Calculated bulk modulus, Young's modulus and mean nearest-neighbour distance for crystals that contain lead

This brief covers 17 crystals that contain lead. Their bulk modulus, Young's modulus and mean nearest-neighbour distance were calculated with SevenNet-l3i5, run in SevenNet.

```
crystal	structure	bulk modulus (GPa)	Young's modulus (GPa)	mean nearest-neighbour distance (Å)
SrIr2PbO6	Pmn2_1	173.63	144.1	2.13
TiPbTeO2	P4/mmm	95.13	82.7	2.38
BaSn2PbO6	Amm2	122.70	178.6	2.19
HfNbPb2O6	R3m	130.89	136.5	2.14
LiRePb2O6	Fm-3m	77.99	64.8	2.11
ZrSnPb2O6	Cm	109.99	142.1	2.13
ZnPbPF	P4/nmm	67.55	36.9	2.52
CdPtPb	P4/nmm	71.93	44.5	2.88
HfPbO2F2	R3m	98.17	102.6	2.17
HfTi2Pb3O9	P4mm	56.71	66.7	2.04
Li2PbTeO6	R3	98.24	150.6	1.99
BaTiSnPbO6	Ama2	49.43	77.5	2.06
Sr2ZrPbO6	P4/mmm	132.14	174.7	2.28
Sr2HfPbO6	Fm-3m	132.23	170.9	2.25
ZnSn2PbO4	I4mm	36.25	38.6	2.18
Pb2SeS	P4/mmm	49.05	59.2	3.06
PbSO4	Pmn2_1	28.53	42.2	1.66
```

No clear link between the mean nearest-neighbour distance and the Young's modulus appears in these data.